Mean nearest-neighbour distance, density of states near the Fermi level and net spin moment per atom across crystals that contain iron

The table below lists mean nearest-neighbour distance, density of states near the Fermi level and net spin moment per atom for 16 crystals that contain iron. All values were calculated with BEEF-vdW in VASP.

```
crystal            mean nearest-neighbour distance (Å)  DOS within 0.2 eV of the Fermi level (states/eV per atom)  net moment per atom (μB)
Fe2PdPt5 (I4/mmm)                                 2.78                                                      1.059                     1.110
FeCo2Pb (Heusler)                                 2.66                                                      1.035                     1.458
Fe2NiPt5 (I4/mmm)                                 2.74                                                      1.006                     1.148
GaFe2Co (F-43m)                                   2.49                                                      0.893                     1.403
Fe2CoPb (F-43m)                                   2.66                                                      0.888                     1.514
Ti2FeCoSb2 (R3m)                                  2.56                                                      0.878                     0.153
MnFe2Pt5 (I4/mmm)                                 2.76                                                      0.829                     1.513
ZnFeCo2 (Heusler)                                 2.48                                                      0.813                     1.251
Fe2CoPt5 (I4/mmm)                                 2.74                                                      0.788                     1.270
FeCo (CsCl type)                                  2.47                                                      0.786                     2.264
Fe2CoSn (F-43m)                                   2.60                                                      0.781                     1.409
Ga2Fe2S5 (P-3m1)                                  2.35                                                      0.740                     0.842
FeNiP (P-62m)                                     2.24                                                      0.672                     0.435
Fe2CoGe (F-43m)                                   2.48                                                      0.577                     1.293
InFeCo2 (Heusler)                                 2.60                                                      0.437                     1.286
Fe2CoSi (F-43m)                                   2.43                                                      0.409                     1.246
```

Crystals with a higher density of states near the Fermi level mostly have a larger mean nearest-neighbour distance as well. It is a tendency, not a strict rule. GaFe2Co is one case that doesn't fit. Its density of states near the Fermi level of 0.893 states/eV per atom is higher than the 0.788 states/eV per atom of Fe2CoPt5. Its mean nearest-neighbour distance of 2.49 Å is smaller than the 2.74 Å of Fe2CoPt5. The density of states near the Fermi level ranges from 0.409 states/eV per atom for Fe2CoSi to 1.059 states/eV per atom for Fe2PdPt5.